Computed gap between filled and empty levels and maximum atomic spin moment for point defects in crystals that contain tin

Using GPAW 26.7.0, the gap between filled and empty levels and maximum atomic spin moment were calculated at the WC level for 6 point defects in crystals that contain tin, and the values are summarised in the following table. Prior to these calculations, all structures were relaxed with r2SCAN.

\begin{tabular}{lrrrr}
\hline
crystal & crystal structure & defect & gap between filled and empty levels (eV) & max. spin moment of an atom (μB) \\
\hline
WSnO4 & P2\_13 & In-doped, cell of 24 atoms & 0.495 & 0.282 \\
K2SnAs2 & Ibam & Bi-doped, cell of 30 atoms & 0.100 & 0.069 \\
Sn2O3 & – & Bi-doped, sheet, cell of 30 atoms & 0.089 & 0.119 \\
SnO2 & rutile & 25\% Na & 0.000 & 0.452 \\
SnSb2Te4 & – & Ti-doped, sheet, cell of 28 atoms & 0.000 & 0.693 \\
Si6Ge3Sn & R3m & Si vacancy (site 5 of 6), cell of 29 atoms & 0.000 & 0.000 \\
\hline
\end{tabular}

Within this set, the maximum atomic spin moment does not vary with the gap between filled and empty levels in any systematic way. The mean gap between filled and empty levels is 0.195 eV for the 3 crystals that contain oxygen and 0.033 eV for those that do not.